# Computed change in volume per atom, maximum gap near the Fermi level and substitution energy across mercury-doped crystals

Calculated with PBEsol in VASP, the change in volume per atom, maximum gap near the Fermi level and substitution energy of 12 mercury-doped crystals are collected in the table below.

```
crystal,crystal structure,defect,change in volume (%),max. gap near the Fermi level (eV),substitution energy (eV)
LiTaO3,R3c,"Hg-doped, cell of 40 atoms",4.6,2.804,5.846
Li7NbO6,R3,"Hg-doped, cell of 28 atoms",8.1,1.739,5.469
Li2WSnO6,R3,"Hg-doped, cell of 40 atoms",3.7,2.471,5.288
LiZnN,half-Heusler,"Hg-doped, cell of 48 atoms",4.6,0.754,5.247
ScAl2InS6,R3,"Hg-doped, cell of 40 atoms",1.8,1.787,3.695
NaBr,rock salt,"Hg-doped, cell of 32 atoms",1.2,1.983,3.315
Ga2InN3,P3m1,"Hg-doped, cell of 24 atoms",0.3,0.221,3.061
NaI,I4/mmm,"Hg-doped, −1.2% biaxial strain in the (001) plane, cell of 32 atoms",0.2,1.900,2.872
ZnIn2Se4,I-4,"Hg-doped, cell of 35 atoms",-0.6,0.846,1.670
Zn2GaCuSe4,I-42m,"Hg-doped, cell of 32 atoms",3.5,0.333,1.335
NaAgH2O2,P2_12_12,"Hg-doped, cell of 36 atoms",0.0,0.409,0.497
Cs2InAgCl6,Fm-3m,"Hg-doped, cell of 40 atoms",1.8,0.548,0.489
```

At the top of the maximum gap near the Fermi level range sits Hg-doped LiTaO3 with 2.804 eV. At the bottom is Hg-doped Ga2InN3 with 0.221 eV. Where substitution energy is higher, maximum gap near the Fermi level is usually larger too. One exception: Hg-doped LiZnN has the higher substitution energy (5.247 eV against 2.872 eV for Hg-doped NaI), yet its maximum gap near the Fermi level (0.754 eV) is smaller than that of Hg-doped NaI (1.900 eV). Hg-doped Li7NbO6 and Hg-doped NaBr form a further exception. Hg-doped Li7NbO6 has the higher substitution energy (5.469 eV against 3.315 eV), yet its maximum gap near the Fermi level (1.739 eV) is smaller than that of Hg-doped NaBr (1.983 eV). For the 4 entries that contain lithium, the mean maximum gap near the Fermi level comes to 1.942 eV. For the rest it is 1.003 eV. Close in substitution energy (5.288 eV vs. 5.247 eV), Hg-doped Li2WSnO6 and Hg-doped LiZnN still differ clearly in maximum gap near the Fermi level: 2.471 eV against 0.754 eV.

For these neutral defects, the energies assume exchange of atoms with the pure elements.